**Single layers that contain bromine compared by ionisation energy, band gap and electron affinity**

For 9 single layers that contain bromine, the ionisation energy, band gap and electron affinity were calculated with HSE06@PBE in GPAW, and the results are collected below. The crystal structures had been relaxed beforehand with a different method, PBEsol.

| crystal | ionisation energy (eV) | band gap (eV) | electron affinity (eV) |
|---|---|---|---|
| Mg2PbBr6 | 7.30 | 4.17 | 3.13 |
| HgPbBr4 | 7.29 | 2.90 | 4.39 |
| CaGeBr5Cl | 8.04 | 2.92 | 5.12 |
| ZnSnI4Br2 | 6.94 | 2.03 | 4.91 |
| ZrBrN | 6.89 | 2.85 | 4.04 |
| CdHgBr4 | 7.71 | 3.42 | 4.30 |
| Mg2GeBr6 | 6.91 | 4.02 | 2.89 |
| In4Br3Cl | 5.16 | 2.78 | 2.39 |
| Mg2SnBr6 | 6.71 | 3.71 | 3.00 |

On the whole, the electron affinity is larger where the ionisation energy is higher, although the rule is not strict. Mg2PbBr6 and ZnSnI4Br2 provide a counterexample. The ionisation energy of Mg2PbBr6 is higher (7.30 eV against 6.94 eV), but the electron affinity of Mg2PbBr6 is smaller (3.13 eV against 4.91 eV). Of the crystals in the table, CaGeBr5Cl has the highest ionisation energy, at 8.04 eV, while In4Br3Cl has the lowest, at 5.16 eV.